Crystals of two elements: volume per atom, electron–phonon coupling constant and density

The table lists the volume per atom, electron–phonon coupling constant and density of 11 crystals of two elements, calculated with PBEsol in the unnamed code. Only the mean atomic mass is not a calculated value. It is derived from the formula.

| crystal | mean atomic mass (u) | volume per atom (Å³) | electron–phonon coupling λ | density (g/cm³) |
|---|---|---|---|---|
| Al5Cu (Pmmm) | 33.08 | 15.20 | 0.455 | 3.613 |
| MgZr3 (I4/mmm) | 74.49 | 21.62 | 0.272 | 5.721 |
| Zr6C5 (C2/m) | 55.22 | 13.95 | 0.249 | 6.575 |
| ScIn3 (Cu3Au type) | 97.35 | 22.06 | 0.511 | 7.330 |
| MoC (WC type) | 53.98 | 10.16 | 0.174 | 8.824 |
| CoTe (NiAs type) | 93.27 | 16.72 | 0.369 | 9.265 |
| LuH2 (fluorite) | 59.00 | 10.16 | 0.271 | 9.645 |
| Nb3W (P4/mmm) | 115.64 | 16.94 | 0.746 | 11.338 |
| Pd3Mo (I4/mmm) | 103.80 | 14.51 | 0.294 | 11.882 |
| WB2 (R-3m) | 68.49 | 9.05 | 0.477 | 12.565 |
| Pt3Ir (P4/mmm) | 194.37 | 14.80 | 0.529 | 21.810 |

Crystals with a higher mean atomic mass mostly have a larger electron–phonon coupling constant as well. Compare MgZr3 and Al5Cu: the mean atomic mass of MgZr3 is higher (74.49 u against 33.08 u), while its electron–phonon coupling constant of 0.272 is smaller than the 0.455 of Al5Cu. Likewise, Pd3Mo has a higher mean atomic mass than WB2 (103.80 u against 68.49 u) but an electron–phonon coupling constant that is smaller (0.294 against 0.477). At the two ends of the electron–phonon coupling constant range are Nb3W, with 0.746, and MoC, with 0.174.